### Overview of lattice parameter a, elastic constant C13 and band gap in crystals of space group I-42m

Here you will find 12 crystals of space group I-42m together with their lattice parameter a, elastic constant C13 and band gap. Every value comes from an LDA calculation run in SIESTA.

| crystal | a (Å) | C13 (GPa) | band gap (eV) |
|---|---|---|---|
| CdAg2GeTe4 | 6.290 | 46.99 | 0.00 |
| Si7Pb | 5.587 | 56.25 | 0.00 |
| AlAgHg2Te4 | 6.375 | 47.24 | 0.24 |
| Si7Sn | 5.559 | 57.53 | 0.35 |
| Si7Ge | 5.453 | 59.41 | 0.38 |
| AlCd2AgSe4 | 5.969 | 56.89 | 0.81 |
| AlCd2AgTe4 | 6.335 | 44.67 | 0.95 |
| AlCd2AgS4 | 5.692 | 66.61 | 1.45 |
| MgCu2SiS4 | 5.359 | 74.62 | 1.90 |
| Zn2AlAgS4 | 5.446 | 70.86 | 1.99 |
| Rb3TaO8 | 6.927 | 21.58 | 3.19 |
| CsRb2TaO8 | 7.011 | 17.64 | 3.26 |

The elastic constant C13 spans from 17.64 GPa for CsRb2TaO8 up to 74.62 GPa for MgCu2SiS4. There is a general trend in the table for the lattice parameter a to be smaller where the elastic constant C13 is higher. An example that goes the other way: the elastic constant C13 of AlCd2AgS4 (66.61 GPa) is higher than that of Si7Sn (57.53 GPa), and still AlCd2AgS4 has a larger lattice parameter a, 5.692 Å compared with 5.559 Å. In the series Si7Ge 59.41 GPa, Si7Sn 57.53 GPa, Si7Pb 56.25 GPa, only one element changes, moving down its group, and the elastic constant C13 falls at each step.